**Calculated outward shift of the neighbours, gap between filled and empty levels, defect formation energy and maximum shift of a host atom of point defects in crystals that contain calcium**

The following table contains calculated values of outward shift of the neighbours, gap between filled and empty levels, defect formation energy and maximum shift of a host atom for 6 point defects in crystals that contain calcium. The calculations were carried out in VASP with PBE.

| crystal | crystal structure | defect | mean outward shift of neighbours (Å) | gap between filled and empty levels (eV) | defect formation energy (eV) | max. shift of a host atom (Å) |
|---|---|---|---|---|---|---|
| KCaCO3F | P-6m2 | Ca vacancy, cell of 27 atoms | 0.12 | 0.2 | 9.56 | 0.34 |
| CaLaAlO4 | I4mm | O vacancy (next to 2 Al), cell of 34 atoms | -0.04 | 0.9 | 6.14 | 0.07 |
| CaMn2O4 | C2/c | Mn-on-Ca antisite, cell of 28 atoms | -0.05 | 1.1 | 4.25 | 0.39 |
| CaGa2P2 | P6_3/mmc | Ca vacancy, cell of 29 atoms | 0.04 | 0.0 | 3.32 | 0.06 |
| CaTe | rock salt | Ca vacancy, cell of 31 atoms | 0.04 | 0.0 | 1.91 | 0.05 |
| CaMgH4 | P2_1/m | Ca-on-Mg antisite, cell of 24 atoms | 0.18 | 2.5 | -0.92 | 0.48 |

In general, the gap between filled and empty levels tends to be larger where the maximum shift of a host atom is larger. This is a tendency, not a strict rule. Not all crystals follow the trend, as the Ca vacancy in KCaCO3F and the O vacancy in CaLaAlO4 show. The maximum shift of a host atom is larger for the Ca vacancy in KCaCO3F (0.34 Å versus 0.07 Å), but the gap between filled and empty levels of the Ca vacancy in KCaCO3F, 0.2 eV, is smaller than that of the O vacancy in CaLaAlO4, 0.9 eV. The smallest maximum shift of a host atom in this set, 0.05 Å, belongs to the Ca vacancy in CaTe, and the largest maximum shift of a host atom, 0.48 Å, belongs to the Ca-on-Mg antisite in CaMgH4. Neutral defects are assumed, and the defect energies are calculated for atoms exchanged with the pure elements.